I calculated the distance to the site's neighbours and change in volume per atom for 19 point defects in crystals that contain arsenic with PET-OMat-S+D3(BJ), using UPET 0.3.1, and put the results in the table below.

| crystal | crystal structure | defect | mean distance to neighbours (Å) | change in volume (%) |
|---|---|---|---|---|
| Ga3As2P | P3m1 | N-doped, cell of 36 atoms | 2.0752 | -2.71 |
| GaAs | wurtzite | 25% C | 2.1521 | -13.02 |
| InAs | zinc blende | N-doped, cell of 32 atoms | 2.2414 | -3.63 |
| AlGaSbAs | P3m1 | 25% O | 2.2968 | -3.74 |
| Al2Ga4SbAs5 | P3m1 | 25% Be | 2.3478 | -2.34 |
| Ga6AsP5 | P3m1 | 5% Ge | 2.3880 | 0.74 |
| Al2Ga2SbAs3 | C2 | Si-doped, cell of 32 atoms | 2.3942 | -0.12 |
| Al2AsP | R3m | Ga-doped, cell of 28 atoms | 2.4109 | 0.02 |
| Al3Sb2As | P3m1 | Ge-doped, cell of 36 atoms | 2.4355 | -1.14 |
| GaIn3AsN3 | Cm | 8.33% S, +1% biaxial strain in the (11-20) plane | 2.4854 | 3.49 |
| Ga6SbAs5 | R3 | Ge-doped, cell of 24 atoms | 2.5213 | 0.81 |
| AlIn3As2P2 | Pmm2 | Si-doped, cell of 32 atoms | 2.5417 | 0.57 |
| Al2In2As3P | R3m | Mg-doped, cell of 32 atoms | 2.5543 | 0.89 |
| In3SbAsP | Pm | Si-doped, cell of 24 atoms | 2.5581 | -0.55 |
| Ga3In2As5 | R3m | Cd-doped, cell of 30 atoms | 2.5905 | -0.47 |
| AlGa5As6 | P3m1 | In-doped, cell of 36 atoms | 2.6045 | 1.23 |
| Al3GaSb3As | R3m | 16.7% Sn | 2.6264 | 0.28 |
| AlGaIn2SbAs3 | Pm | Hg-doped, cell of 32 atoms | 2.6594 | 1.06 |
| Al3InAs4 | P-43m | Pb-doped, cell of 32 atoms | 2.7385 | 2.21 |

Of all the crystals listed, GaIn3AsN3 with 8.33% S has the largest change in volume per atom and GaAs with 25% C the smallest change in volume per atom: 3.49 % and -13.02 %, respectively. Broadly, the crystals with a larger change in volume per atom are the ones with a larger distance to the site's neighbours, though there are exceptions. A case that breaks the pattern is GaIn3AsN3 with 8.33% S. Its change in volume per atom is larger than that of Al3GaSb3As with 16.7% Sn (3.49 % vs. 0.28 %), and still its distance to the site's neighbours is smaller, 2.4854 Å against 2.6264 Å for Al3GaSb3As with 16.7% Sn.